## Crystals of space group P3m1 that contain arsenic: band gap and effective hole mass

Calculations with VASP at the PBE level furnish the band gap and effective hole mass of the 8 crystals of space group P3m1 that contain arsenic collected in the following table.

| crystal | band gap (eV) | hole mass (mₑ) |
|---|---|---|
| Ga6As5P | 0.33 | 0.07 |
| Ga3As2P | 0.51 | 0.09 |
| Al2InAs3 | 0.64 | 0.14 |
| Al6SbAs5 | 0.65 | 0.28 |
| AlGa2As2P | 0.77 | 0.15 |
| Al2GaAs3 | 0.94 | 0.16 |
| Al5GaAs6 | 1.17 | 0.21 |
| Cs3SbAsBr9 | 2.03 | 1.37 |

The band gap and the effective hole mass broadly rise together: where the one is larger, the other is usually larger as well. Compare Al2GaAs3 with Al6SbAs5. With 0.94 eV against 0.65 eV, Al2GaAs3 has a larger band gap, yet its effective hole mass of 0.16 mₑ is smaller than the 0.28 mₑ of Al6SbAs5. The extremes of band gap are found in Cs3SbAsBr9 (2.03 eV) and Ga6As5P (0.33 eV). Averaged over the 3 crystals that contain phosphorus, the band gap is 0.54 eV, compared with 1.09 eV for the others.